**Table of density of states near the Fermi level and Fermi velocity for a set of crystals of space group R-3m**

For 8 crystals of space group R-3m, the density of states near the Fermi level and Fermi velocity have been calculated with TPSS, using VASP. The results are collected in the table below. Structural relaxation had been carried out in advance with r2SCAN, and the resulting geometries were used as given.

| crystal | DOS within 0.2 eV of the Fermi level (states/eV per atom) | mean Fermi velocity (×10⁵ m/s) |
|---|---|---|
| LiNiO2 | 0.56 | 1.722 |
| PtSnO2 | 0.43 | 4.366 |
| Cu2SbBr | 0.33 | 7.036 |
| Cd2SbBr | 0.25 | 7.119 |
| Zn2SbBr | 0.26 | 7.966 |
| HfVN2 | 0.48 | 4.305 |
| ZrMoN2 | 0.52 | 4.824 |
| TiVN2 | 0.55 | 4.665 |

The table shows a tendency for the density of states near the Fermi level to decrease as the Fermi velocity increases, though not without exceptions. The comparison of ZrMoN2 with PtSnO2 runs against this tendency. Although the Fermi velocity of ZrMoN2 is higher, at 4.824 ×10⁵ m/s compared with 4.366 ×10⁵ m/s, its density of states near the Fermi level of 0.52 states/eV per atom is higher than the 0.43 states/eV per atom of PtSnO2. Likewise, TiVN2 has a higher Fermi velocity than HfVN2 (4.665 ×10⁵ m/s and 4.305 ×10⁵ m/s, respectively), while the density of states near the Fermi level of TiVN2, 0.55 states/eV per atom, is higher than the value of 0.48 states/eV per atom found for HfVN2. Taking separately the 3 crystals that contain bromine, one obtains a mean density of states near the Fermi level of 0.28 states/eV per atom. The other crystals give a mean of 0.51 states/eV per atom.